The table below lists the bulk modulus, Young's modulus, elastic constant C11 and minimum optical phonon frequency of 10 crystals that contain silver, as calculated with MACE-MPA-0 in MACE 0.3.16.

```
crystal     structure  bulk modulus (GPa)  Young's modulus (GPa)  C11 (GPa)  min. optical phonon at Γ (cm⁻¹)
Ca2AlAgTe4      I-42m                  32                  19.23         44                             16.7
In3Ag2          P-3m1                  46                  15.99         56                             47.7
Mg2AlAgS4       I-42m                  58                  49.96         75                             59.0
Al2NiAg           R3m                 103                  92.63        138                             73.4
Al2NiAgRu        I4mm                 104                 103.73        121                            100.2
Al2Cu3Ag3        R-3m                 109                  65.78        178                             45.7
InAg5SbO6        P312                 111                  77.55        151                             36.4
Co2Ag3           R-3m                 117                 109.38        214                             43.3
CoCuAgIr         P3m1                 151                 151.60        287                             47.4
AgW3             R-3m                 254                 192.47        376                            −29.5
```

- The bulk modulus and the elastic constant C11 rise together in most cases, though not in every pair of crystals.
- Al2NiAgRu departs from this tendency. Its bulk modulus is higher than that of Al2NiAg (104 GPa against 103 GPa), yet its elastic constant C11 is lower (121 GPa against 138 GPa).
- Of the crystals in the table, 5 contain aluminium. Their mean elastic constant C11 is 111 GPa, while that of the remaining crystals is 217 GPa.
- The elastic constant C11 ranges from 44 GPa for Ca2AlAgTe4 to 376 GPa for AgW3.

The table follows the common practice of reporting imaginary phonon frequencies as negative values. A structure with one or more of these is not stable in the form considered. Whether all of these crystals can actually be made is not something calculations of this kind reveal, and several exist only on paper.